Given: the defect formation energy and density of states near the Fermi level of 7 oxygen interstitials in crystals that contain nitrogen, as calculated with PBEsol in the unnamed plane-wave code.

| crystal | crystal structure | defect | defect formation energy (eV) | DOS within 0.4 eV of the Fermi level (states/eV per atom) |
|---|---|---|---|---|
| Zr3TiNb2N6 | Cm | O interstitial, cell of 25 atoms | 0.368 | 0.33 |
| Ta4Nb4CN3 | P3m1 | O interstitial, cell of 49 atoms | -2.630 | 0.40 |
| ScHf6N8 | Fm-3m | O interstitial, cell of 31 atoms | 0.744 | 0.15 |
| NbN | WC type | O interstitial, cell of 37 atoms | 0.462 | 0.12 |
| Ti5Ge3N | P6_3/mcm | O interstitial, cell of 37 atoms | -1.421 | 0.53 |
| Zr2Hf3N5 | R-3m | O interstitial, cell of 41 atoms | -0.165 | 0.28 |
| Nb4WCN4 | P3m1 | O interstitial, cell of 41 atoms | 2.175 | 0.23 |

The defect formation energy ranges from -2.630 eV for the O interstitial in Ta4Nb4CN3 to 2.175 eV for the O interstitial in Nb4WCN4. Crystals with a higher defect formation energy mostly have a lower density of states near the Fermi level. The tendency does not hold for the O interstitial in Nb4WCN4 against the O interstitial in NbN. With a defect formation energy of 2.175 eV against 0.462 eV, the O interstitial in Nb4WCN4 still has a density of states near the Fermi level of 0.23 states/eV per atom, which is higher than the 0.12 states/eV per atom of the O interstitial in NbN. The defects are neutral, and their energies are for atoms exchanged with the pure elements.